Table of density and volume per atom for crystals that contain lead

For 12 crystals that contain lead we calculated the density and volume per atom with PBEsol, using VASP, and the results are collected in the following table. Unlike the other columns, the mean atomic mass is not calculated here but taken from the formula.

| crystal | mean atomic mass (u) | density (g/cm³) | volume per atom (Å³) |
|---|---|---|---|
| BaPb3 (R-3m) | 190 | 9.7 | 32.40 |
| Ge3SnPb4 (P3m1) | 146 | 7.3 | 32.94 |
| Pb4Se3S (Pmm2) | 137 | 8.2 | 27.77 |
| SnPb2Te2S (P-3m1) | 137 | 7.6 | 29.93 |
| Ca2Au2Pb (P4/mbm) | 136 | 9.3 | 24.28 |
| LaZn3Pb2 (P6/mmm) | 125 | 8.9 | 23.41 |
| LiPb2BiO6 (R3) | 73 | 8.6 | 13.97 |
| Zn5PbSe3S3 (Cm) | 72 | 5.3 | 22.85 |
| SrRu2PbO6 (I-42m) | 59 | 8.2 | 12.00 |
| Al2SnPbO6 (Pmm2) | 48 | 4.5 | 17.70 |
| SrCa3Ti2Pb2O12 (P-4) | 45 | 6.0 | 12.64 |
| Si4GePbN8 (F-43m) | 36 | 6.2 | 9.58 |

Of the crystals in the table, Ge3SnPb4 has the largest volume per atom, at 32.94 Å³, and Si4GePbN8 has the smallest volume per atom, at 9.58 Å³. Crystals with a larger volume per atom mostly have a higher mean atomic mass as well. Ge3SnPb4 and BaPb3 go against this. Although Ge3SnPb4 has the larger volume per atom of the two, 32.94 Å³ against 32.40 Å³, its mean atomic mass is lower, 146 u against 190 u. Taking only the 4 crystals that contain oxygen, we get a mean volume per atom of 14.08 Å³. The other crystals give 25.39 Å³.